The values in the following table, the density of states near the Fermi level, mean nearest-neighbour distance and net spin moment per atom of 10 films that contain nickel, were obtained from PBE calculations in VASP.

```
crystal             crystal structure                     film  DOS within 0.2 eV of the Fermi level (states/eV per atom)  mean nearest-neighbour distance (Å)  net moment per atom (μB)
TaNi2Pd2Si2Ge(010)                  –  12 Å, Ta at the surface                                                       0.59                               2.3972                      0.13
NiPdIr(0001)                        –  13 Å, Pd at the surface                                                       1.48                               2.5912                      0.19
LiNiO2(100)                      C2/m                    7.2 Å                                                       0.36                               1.8571                      0.25
Ni2MoSi3(111)                       –  13 Å, Mo at the surface                                                       0.48                               2.3273                      0.39
NiRhIr(0001)                        –  13 Å, Rh at the surface                                                       1.45                               2.5725                      0.42
CoNi2Cu(110)                     P4mm                    5.3 Å                                                       1.46                               2.4516                      0.76
CoNiCu(110)                      I4mm                    8.8 Å                                                       1.08                               2.4362                      0.79
MnCoNiPd(110)                    Pmm2                    8.6 Å                                                       0.95                               2.4758                      1.64
MnFeNi2(110)                   P4/mmm                    7.4 Å                                                       0.86                               2.4666                      1.98
Fe3Co2Ni(100)                    Cmmm                    5.8 Å                                                       0.95                               2.4273                      2.12
```

The largest net spin moment per atom belongs to Fe3Co2Ni(100) (2.12 μB) and the smallest to TaNi2Pd2Si2Ge(010) (0.13 μB). In this table, the net spin moment per atom and the mean nearest-neighbour distance show no clear relation to each other. If we separate the 4 crystals that contain cobalt from the rest, their mean net spin moment per atom is 1.33 μB, compared with 0.56 μB for the rest.